Calculations with LDA in Quantum ESPRESSO gave the minimum direct gaps of 10 crystals that contain barium, which the table reports. The geometries had been relaxed with r2SCAN before the present calculations. The column of mean atomic mass is derived from the formula alone.

```
crystal,structure,minimum direct gap (eV),mean atomic mass (u)
BaPdTe,I4_1md,0.23,123.8
BaSn2PbO6,P4/mmm,1.65,67.8
BaCaTi2O6,P4/mmm,1.86,36.9
Ba2TiSnO6,P4mm,3.00,53.7
BaZrAl2O6,R32,3.07,37.9
BaZr2PbO6,P4mm,3.39,62.3
BaZr2PbO6,Pmm2,3.47,62.3
BaGeO3,P2_12_12_1,3.67,51.6
BaCaHf2O6,Amm2,3.98,63.0
Ba3Ta2O8,R-3m,4.43,69.4
```

The minimum direct gap is largest for Ba3Ta2O8, at 4.43 eV, and smallest for BaPdTe, at 0.23 eV. Within this table, knowing the minimum direct gap of a crystal does not indicate its mean atomic mass.